**Crystals of space group P-3m1: calculated formation energy and mean nearest-neighbour distance**

The following table summarizes calculated formation energy and mean nearest-neighbour distance for 15 crystals of space group P-3m1. The calculations employed MACE-MPA-0 as implemented in MACE. Unlike the other columns, the mean atomic mass is determined by the formula alone and not by the calculations.

```
crystal	mean atomic mass (u)	formation energy (eV/atom)	mean nearest-neighbour distance (Å)
WMoGe2	106.3	0.091	2.5977
PtIr	193.7	0.089	2.7146
PdIr5	177.9	0.025	2.7125
IrRu	146.6	-0.009	2.6550
HfVAlC	67.1	-0.560	2.2937
BaMg2Bi2	120.8	-0.614	3.0822
BaMg2Sb2	85.9	-0.768	3.0262
Y2PTe2S	82.7	-0.923	2.7879
GaAu2BiO4	92.1	-0.935	2.1039
Ba3CaRu2S9	62.8	-1.002	2.6013
Zr2VN3	45.9	-1.450	2.2074
YGaCu2O4	43.7	-1.875	1.9347
Na2ScInO4	33.7	-2.135	2.1494
Sr2CaS3	51.9	-2.145	2.9567
HfNb2O6	51.1	-2.841	2.1747
```

The formation energy generally follows the mean atomic mass, being higher in crystals whose mean atomic mass is higher. This tendency is not without exceptions. Although GaAu2BiO4 has the higher mean atomic mass (92.1 u against 67.1 u for HfVAlC), its formation energy of -0.935 eV/atom is lower than that of HfVAlC, -0.560 eV/atom. Another deviation is found for PdIr5 relative to WMoGe2. Despite a higher mean atomic mass (177.9 u versus 106.3 u), PdIr5 has a formation energy of 0.025 eV/atom, which is lower than the 0.091 eV/atom obtained for WMoGe2. Among the crystals considered, WMoGe2 has the highest formation energy (0.091 eV/atom), while HfNb2O6 has the lowest (-2.841 eV/atom).